# Calculated minimum optical phonon frequency, volume per atom and maximum zone-centre phonon frequency without LO shift of crystals that contain lead

Please find below the minimum optical phonon frequency, volume per atom and maximum zone-centre phonon frequency without LO shift of 12 crystals that contain lead, which I calculated with SevenNet-0 in SevenNet 0.13.0.

| crystal | structure | min. optical phonon at Γ (cm⁻¹) | volume per atom (Å³) | max. phonon at Γ, no LO shift (cm⁻¹) |
|---|---|---|---|---|
| CdPbTe2 | I4/mcm | -49 | 31.735 | 141 |
| ZnAlPb | P4mm | 21 | 22.951 | 204 |
| SrPb2F6 | I4/mmm | -99 | 18.820 | 388 |
| AuSi2Pb2 | Aea2 | 25 | 23.395 | 389 |
| PbZrO3 | P4mm | -50 | 15.227 | 534 |
| CaV2PbO6 | P4/mmm | -80 | 11.824 | 597 |
| Zr2Pb3O7 | I4/mmm | -115 | 15.662 | 681 |
| ZrTi2Pb3O9 | P4/mmm | -226 | 13.401 | 728 |
| HfRuPb2O6 | I4mm | -66 | 13.622 | 731 |
| CaTi2PbO6 | Imm2 | -94 | 12.112 | 772 |
| LaTaPb2O6 | P4/mmm | -316 | 16.335 | 788 |
| TiPbBi2O6 | Pmm2 | -179 | 17.535 | 850 |

- In the table, TiPbBi2O6 has the highest maximum zone-centre phonon frequency without LO shift and CdPbTe2 the lowest maximum zone-centre phonon frequency without LO shift, with values of 850 cm⁻¹ and 141 cm⁻¹ respectively.
- Crystals with a higher maximum zone-centre phonon frequency without LO shift tend, on the whole, to have a lower minimum optical phonon frequency.
- For HfRuPb2O6 and SrPb2F6 the tendency is reversed. The maximum zone-centre phonon frequency without LO shift is 731 cm⁻¹ for HfRuPb2O6 and 388 cm⁻¹ for SrPb2F6, while the minimum optical phonon frequency is -66 cm⁻¹ and -99 cm⁻¹, so that the minimum optical phonon frequency of HfRuPb2O6 is higher despite its higher maximum zone-centre phonon frequency without LO shift.
- Likewise, AuSi2Pb2 has a higher maximum zone-centre phonon frequency without LO shift than CdPbTe2, at 389 cm⁻¹ against 141 cm⁻¹, but a higher minimum optical phonon frequency, at 25 cm⁻¹ against -49 cm⁻¹.
- The maximum zone-centre phonon frequency without LO shift is 728 cm⁻¹ for ZrTi2Pb3O9 and 731 cm⁻¹ for HfRuPb2O6, practically the same. The minimum optical phonon frequency, by contrast, is -226 cm⁻¹ and -66 cm⁻¹ respectively.
- The mean maximum zone-centre phonon frequency without LO shift is 710 cm⁻¹ for the 8 crystals that contain oxygen, against 280 cm⁻¹ for the rest.

I should point out that a negative phonon frequency in the table stands for an imaginary one, and that its presence shows the structure is not stable in the form considered.